For 10 crystals that contain cobalt, I calculated the volume per atom and density with N12 in VASP 6.6.1, and the results are in the table below. Unlike the other columns, the mean atomic mass is simply worked out from the formula.

```
crystal             volume per atom (Å³)  density (g/cm³)  mean atomic mass (u)
In2Co (I4/mcm)                     17.97              8.9                    96
HfCo2Ge2 (I4/mmm)                  13.87             10.6                    88
Hf2Co4SiGe3 (Amm2)                 13.64             10.2                    84
HfCo2SiGe (Cmcm)                   13.41              9.8                    79
Hf2Co4Si3Ge (Amm2)                 13.19              9.4                    75
HfCo2Si2 (I4/mmm)                  12.98              9.0                    71
Co3IrSi3Ge (R3)                    11.68              9.3                    66
Al5CoRu4 (P4/mmm)                  12.78              7.8                    60
Co3NiSi3Ge (R3)                    11.15              7.3                    49
CoSi (P2_13)                       10.76              6.7                    44
```

On the whole, the mean atomic mass rises with the volume per atom in this table. Compare Al5CoRu4 with Co3IrSi3Ge. The volume per atom of Al5CoRu4 is larger (12.78 Å³ against 11.68 Å³), and still its mean atomic mass of 60 u is lower than that of Co3IrSi3Ge, which is 66 u. In2Co has the largest volume per atom in the table, at 17.97 Å³, and CoSi the smallest, at 10.76 Å³. A mean volume per atom of 12.40 Å³ holds for the 7 crystals that contain silicon, compared with 14.87 Å³ for the others.